Formation energy and mean nearest-neighbour distance across crystals of space group P4_2/mmc

Below are calculated formation energy and mean nearest-neighbour distance for 6 crystals of space group P4_2/mmc. Method: PBE, program: VASP 6.6.1.

```
crystal	formation energy (eV/atom)	mean nearest-neighbour distance (Å)
SrHgN	-0.0642	2.39
CuSe	-0.1060	2.43
CuS	-0.1363	2.30
SrAgN	-0.2351	2.28
CuO	-0.5985	1.96
BaNaHfBiO6	-2.2332	2.25
```

The largest mean nearest-neighbour distance belongs to CuSe (2.43 Å), the smallest to CuO (1.96 Å). On the whole, mean nearest-neighbour distance goes up with formation energy: where the formation energy is higher, the mean nearest-neighbour distance tends to be larger too. Compare SrHgN and CuSe: SrHgN has a formation energy of -0.0642 eV/atom and CuSe one of -0.1060 eV/atom, so SrHgN has the higher formation energy. Its mean nearest-neighbour distance is smaller, though: 2.39 Å for SrHgN, 2.43 Å for CuSe. Down one group: CuO 1.96 Å, CuS 2.30 Å, CuSe 2.43 Å. The mean nearest-neighbour distance increases at each step.